A table of lattice parameter a and maximum atomic spin moment for crystals of space group P4/mbm that contain tin

Calculated values of lattice parameter a and maximum atomic spin moment for 7 crystals of space group P4/mbm that contain tin are collected in the table. All calculations used PBE and were run in VASP.

```
crystal    a (Å)  max. spin moment of an atom (μB)
SrCo9Sn2   8.265                               1.5
Hf2Co2Sn   7.147                               0.0
Sc2Ni2Sn   7.125                               0.0
Sc2Fe2Sn   7.028                               2.1
ZnNi2Sn6   6.658                               0.0
LiCo2Sn6   6.444                               0.0
Sr2RuSnO6  5.611                               1.4
```

- Among these crystals, the lattice parameter a is largest for SrCo9Sn2 (8.265 Å) and smallest for Sr2RuSnO6 (5.611 Å).
- Ranked by lattice parameter a, the crystals show no orderly sequence in maximum atomic spin moment.
- Sc2Ni2Sn and Sc2Fe2Sn have nearly the same lattice parameter a, 7.125 Å and 7.028 Å, but clearly different values of maximum atomic spin moment, 0.0 μB and 2.1 μB.